Calculated maximum shift of a host atom and outward shift of the neighbours for point defects in crystals that contain zinc

The table below lists the maximum shift of a host atom and outward shift of the neighbours of 10 point defects in crystals that contain zinc, all calculated with Stillinger-Weber in LAMMPS 22 Jul 2025.

```
crystal	crystal structure	defect	max. shift of a host atom (Å)	mean outward shift of neighbours (Å)
Zn5Cd3Se4S4	Cm	Cd vacancy (site 3 of 3), cell of 31 atoms	0.346	-0.136
Zn4CdTeS4	R3m	Te-on-S antisite (site 4 of 4), cell of 30 atoms	0.212	0.194
Zn6TeSeS4	P3m1	Te-on-S antisite (site 4 of 4), cell of 36 atoms	0.224	0.211
Zn3Cd3TeSe3S2	P31m	Cd vacancy, cell of 35 atoms	0.195	-0.064
ZnS	R3m	Zn vacancy (site 6 of 7), cell of 41 atoms	0.331	-0.324
ZnCdHg2Te4	I-4	Zn-on-Hg antisite (site 2 of 2), cell of 32 atoms	0.109	-0.108
ZnCd2TeSeS	Pmm2	Zn-on-Cd antisite (site 1 of 4), cell of 24 atoms	0.114	-0.110
CdZnS2	P3m1	S vacancy (next to 3 Cd and 1 Zn), cell of 35 atoms	0.103	-0.080
Zn7Te4S3	Imm2	S vacancy (site 2 of 2), cell of 27 atoms	0.144	0.092
ZnCd2TeSe2	P3m1	Zn-on-Te antisite, cell of 24 atoms	0.056	-0.055
```

Of all the crystals here, the Zn-on-Te antisite in ZnCd2TeSe2 has the smallest maximum shift of a host atom, 0.056 Å, and the Cd vacancy in Zn5Cd3Se4S4 the largest, 0.346 Å. Sorting by outward shift of the neighbours tells little about maximum shift of a host atom. The two look unrelated in this set. 7 of the crystals contain tellurium. Their maximum shift of a host atom averages 0.151 Å, while the others come to 0.260 Å.